What follows is a table of 18 iron-doped crystals. The density of states near the Fermi level and maximum atomic spin moment given for each were calculated in the unnamed plane-wave code with r2SCAN+rVV10.

| crystal | crystal structure | defect | DOS within 0.4 eV of the Fermi level (states/eV per atom) | max. spin moment of an atom (μB) |
|---|---|---|---|---|
| VB2 | P6/mmm | Fe-doped, cell of 24 atoms | 0.358 | 2.7 |
| Al2Pt | antifluorite | Fe-doped, cell of 48 atoms | 0.387 | 2.1 |
| CoPdO2 | R-3m | Fe-doped, cell of 28 atoms | 0.195 | 3.8 |
| MoP | WC type | Fe-doped, cell of 36 atoms | 0.382 | 2.3 |
| BaRuO3 | P6_3/mmc | Fe-doped, cell of 30 atoms | 0.311 | 3.8 |
| MnAl | P4/mmm | Fe-doped, cell of 32 atoms | 0.507 | 2.9 |
| Rh | fcc | Fe-doped, cell of 27 atoms | 1.280 | 3.3 |
| Al4CoNi3 | P4/mmm | Fe-doped, cell of 64 atoms | 0.386 | 1.2 |
| CrRh3 | Cu3Au type | Fe-doped, cell of 32 atoms | 0.971 | 3.3 |
| Mn3Al10 | P6_3/mmc | Fe-doped, cell of 26 atoms | 0.371 | 2.1 |
| MnGe2Te4 | R-3m | Fe-doped, cell of 28 atoms | 0.396 | 4.0 |
| MnNi | CsCl type | Fe-doped, cell of 32 atoms | 0.580 | 3.9 |
| Ru | hcp | Fe-doped, cell of 36 atoms | 0.759 | 2.8 |
| AuSn | NiAs type | Fe-doped, cell of 32 atoms | 0.328 | 2.8 |
| VO2 | Pnma | Fe-doped, cell of 24 atoms | 0.450 | 3.9 |
| SnO | P4/nmm | Fe-doped, cell of 32 atoms | 0.028 | 3.5 |
| Al3NiCuPt | R3m | Fe-doped, cell of 24 atoms | 0.457 | 3.2 |
| In2Ni3Se2 | R-3m | Fe-doped, cell of 28 atoms | 0.425 | 2.7 |

The maximum atomic spin moment and the density of states near the Fermi level do not appear to be related in any clear way for these crystals. The 4 crystals that contain oxygen have a mean density of states near the Fermi level of 0.246 states/eV per atom, the others one of 0.542 states/eV per atom.